Calculated transverse speed of sound, basal-plane phonon-limited resistivity at 300 K and longitudinal speed of sound for crystals that contain copper

The table lists transverse speed of sound, basal-plane phonon-limited resistivity at 300 K and longitudinal speed of sound for 15 crystals that contain copper, calculated with PBEsol in the unnamed plane-wave code. The atomic mass column is taken from the formula and was not calculated.

| crystal | structure | transverse speed of sound (km/s) | basal-plane phonon-limited resistivity at 300 K (μΩ cm) | longitudinal speed of sound (km/s) | mean atomic mass (u) |
|---|---|---|---|---|---|
| Al3NiCuRu | P4mm | 3.56 | 11.51 | 6.493 | 50.71 |
| Ti2AlCu | P4mm | 3.48 | 54.55 | 6.378 | 46.57 |
| TaAl2Cu | P4/mmm | 3.32 | 8.36 | 5.721 | 74.61 |
| TiCuRuW | P4mm | 2.86 | 14.63 | 5.502 | 99.08 |
| Al4CuIr5 | P4/mmm | 3.01 | 5.81 | 5.446 | 113.26 |
| Ti2Al2Cu2PdPt | P-4m2 | 2.31 | 84.52 | 5.206 | 72.29 |
| Cu5Ag | P4/mmm | 2.27 | 2.15 | 4.810 | 70.93 |
| InNiCu2 | P4/mmm | 2.32 | 6.96 | 4.787 | 75.15 |
| SrZnCuGe2 | I-4m2 | 2.66 | 15.24 | 4.569 | 72.36 |
| Cu3Sn | P6_3/mmc | 2.25 | 7.22 | 4.549 | 77.34 |
| AlCuAg2 | P3m1 | 2.12 | 6.58 | 4.506 | 76.57 |
| Ta2CuW | P4/mmm | 2.10 | 29.81 | 4.451 | 152.32 |
| Hf2AlCu | P4/mmm | 2.28 | 27.10 | 4.312 | 111.88 |
| InCuPd2 | P3m1 | 1.95 | 9.41 | 4.280 | 97.80 |
| CuAuSn2 | P-3m1 | 1.77 | 6.90 | 3.645 | 124.48 |

The longitudinal speed of sound is highest for Al3NiCuRu and lowest for CuAuSn2, at 6.493 km/s and 3.645 km/s. In most cases a higher transverse speed of sound comes with a higher longitudinal speed of sound. Not every pair follows this. For SrZnCuGe2 the transverse speed of sound is 2.66 km/s, for Ti2Al2Cu2PdPt it is 2.31 km/s, yet the longitudinal speed of sound of SrZnCuGe2, at 4.569 km/s, is lower than the 5.206 km/s of Ti2Al2Cu2PdPt. Of the entries, 3 contain titanium. Their longitudinal speed of sound averages 5.695 km/s, that of the others 4.797 km/s.